Below are net spin moment per atom and density of states near the Fermi level for 14 films with (001) faces. Every value comes from r2SCAN calculations done in VASP. For the structures, a prior PBE relaxation was used.

| crystal | crystal structure | film | net moment per atom (μB) | DOS within 0.2 eV of the Fermi level (states/eV per atom) |
|---|---|---|---|---|
| Fe2Ni3(001) | – | 13 Å, Ni at the surface | 1.597 | 0.79 |
| MnGe(001) | P2_13 | 7.1 Å | 1.488 | 0.59 |
| Mn2As(001) | P4/nmm | 12.6 Å | 2.117 | 0.58 |
| Fe4B3(001) | C2/c | 3.7 Å | 1.278 | 0.38 |
| CoSe2(001) | Pa-3 | 8.8 Å | 0.333 | 0.27 |
| MnB(001) | – | 8 Å, Mn at the surface | 1.223 | 0.47 |
| Fe(001) | bcc | 9.9 Å | 2.789 | 0.68 |
| NbNi2Mo(001) | – | 11 Å, Nb at the surface | 0.212 | 0.97 |
| Co5Ru(001) | P2/m | 6.2 Å | 1.723 | 1.03 |
| Fe2Ni2Pt(001) | – | 13 Å, Pt at the surface | 1.601 | 0.70 |
| Ni2WMo(001) | – | 11 Å, W at the surface | 0.413 | 0.90 |
| MnP(001) | Pnma | 5.8 Å | 1.444 | 0.55 |
| Sr2CrO4(001) | I4/mmm | 19.1 Å | 0.286 | 0.46 |
| FeGe(001) | P2_13 | 9.3 Å | 1.103 | 0.65 |

Range of net spin moment per atom: from 0.212 μB for NbNi2Mo(001) up to 2.789 μB for Fe(001). No clear relation between net spin moment per atom and density of states near the Fermi level shows up in this table.